Computed mean nearest-neighbour distance, formation energy and density of states near the Fermi level across crystals of space group P6_3/mmc that contain boron

The table below lists the mean nearest-neighbour distance, formation energy and density of states near the Fermi level of 7 crystals of space group P6_3/mmc that contain boron, all calculated with r2SCAN in VASP 6.6.1.

```
crystal  mean nearest-neighbour distance (Å)  formation energy (eV/atom)  DOS within 0.2 eV of the Fermi level (states/eV per atom)
Cr2AlB                                  2.16                      0.0254                                                        0.8
Ti2GaB                                  2.36                     -0.4666                                                        0.6
Zr2InB                                  2.59                     -0.5315                                                        0.6
PtB                                     1.98                      0.1984                                                        0.4
MgB                                     2.06                      0.2445                                                        0.2
LiB                                     1.93                     -0.2279                                                        0.1
ScBC                                    1.95                     -0.6938                                                        0.1
```

The mean nearest-neighbour distance spans from 1.93 Å for LiB up to 2.59 Å for Zr2InB. On the whole, a larger mean nearest-neighbour distance goes along with a higher density of states near the Fermi level in this set. The trend breaks for Zr2InB relative to Cr2AlB, where a larger mean nearest-neighbour distance (2.59 Å rather than 2.16 Å) comes with a density of states near the Fermi level that is lower, namely 0.6 states/eV per atom rather than 0.8 states/eV per atom.